**Density and mean nearest-neighbour distance of crystals that contain chromium, as calculated**

What you see in the table are the density and mean nearest-neighbour distance of 11 crystals that contain chromium, calculated with PBEsol using Quantum ESPRESSO. The mean atomic mass is not a calculated result. It follows directly from the formula.

| crystal | density (g/cm³) | mean atomic mass (u) | mean nearest-neighbour distance (Å) |
|---|---|---|---|
| MnCr3Te4 (P2/m) | 7.0 | 90.2 | 2.77 |
| Ta4NbCr3C4 (Pm) | 11.6 | 85.1 | 2.05 |
| LaCrAsO (P4/nmm) | 6.5 | 70.5 | 2.39 |
| CrWSi4 (Cmmm) | 7.6 | 58.0 | 2.53 |
| VCr (P4/mmm) | 7.2 | 51.5 | 2.48 |
| Nb4CrN5 (P-6m2) | 8.1 | 49.4 | 2.17 |
| CrIn2O6 (P-31m) | 6.3 | 42.0 | 1.91 |
| Rb2CrF6 (Fm-3m) | 3.7 | 37.4 | 2.09 |
| VCrO3 (R3c) | 5.4 | 30.2 | 1.94 |
| TiCrO3 (R3c) | 5.1 | 29.6 | 1.96 |
| VCrB7C (Pm) | 4.4 | 19.1 | 1.79 |

In general, a higher mean atomic mass comes with a larger mean nearest-neighbour distance in this table, with some exceptions. Ta4NbCr3C4 and VCr go against the trend. Ta4NbCr3C4 has the higher mean atomic mass of the two (85.1 u versus 51.5 u), but its mean nearest-neighbour distance of 2.05 Å is smaller than the 2.48 Å we get for VCr. The mean nearest-neighbour distance spans from 1.79 Å for VCrB7C up to 2.77 Å for MnCr3Te4.